**Calculated distance to the site's neighbours and change in volume per atom for strontium-doped crystals that contain oxygen**

Each row is one of 17 strontium-doped crystals that contain oxygen. The columns give distance to the site's neighbours and change in volume per atom. Every value was calculated with r2SCAN, using the unnamed code.

```
crystal    crystal structure                      defect  mean distance to neighbours (Å)  change in volume (%)
Ba2ZrO4               I4/mmm  Sr-doped, cell of 35 atoms                            2.828                 -0.88
BaTiO3                  P4mm  Sr-doped, cell of 40 atoms                            2.803                 -1.05
BaCaTi2O6               Amm2  Sr-doped, cell of 40 atoms                            2.791                 -2.14
KNbO3                   Amm2  Sr-doped, cell of 30 atoms                            2.784                 -1.50
KLiTaNbO6                 R3  Sr-doped, cell of 40 atoms                            2.758                 -0.74
LaNiO3                  R-3c  Sr-doped, cell of 40 atoms                            2.675                 -0.70
BaCaW2O8                 I-4  Sr-doped, cell of 48 atoms                            2.636                  1.36
Y3TaO7                  Cmcm  Sr-doped, cell of 44 atoms                            2.603                  1.25
KPd2O3                  R-3m  Sr-doped, cell of 48 atoms                            2.567                 -0.65
CaHf2PbO6               Imm2  Sr-doped, cell of 40 atoms                            2.560                  0.79
Y2Si2O7                 C2/m  Sr-doped, cell of 33 atoms                            2.528                  2.43
K3TaO8                 I-42m  Sr-doped, cell of 24 atoms                            2.524                 -0.94
CaO2                    C2/c  Sr-doped, cell of 54 atoms                            2.507                  1.05
YTaO4                   C2/c  Sr-doped, cell of 24 atoms                            2.503                  3.21
CaAl2O4               P2_1/m  Sr-doped, cell of 28 atoms                            2.493                  1.96
PbTiO3                  P4mm  Sr-doped, cell of 40 atoms                            2.383                  6.46
TiO2                P4_2/mnm  Sr-doped, cell of 48 atoms                            2.336                  4.19
```

The change in volume per atom and the distance to the site's neighbours tend to move in opposite directions. Crystals with a larger change in volume per atom mostly have a smaller distance to the site's neighbours. Sr-doped BaCaW2O8 and Sr-doped K3TaO8 form an exception. Sr-doped BaCaW2O8 has a larger change in volume per atom (1.36 % against -0.94 %). Its distance to the site's neighbours is larger all the same (2.636 Å against 2.524 Å). The 4 crystals that contain potassium have a mean change in volume per atom of -0.96 %. The others average 1.38 %. The change in volume per atom spans from -2.14 % for Sr-doped BaCaTi2O6 to 6.46 % for Sr-doped PbTiO3.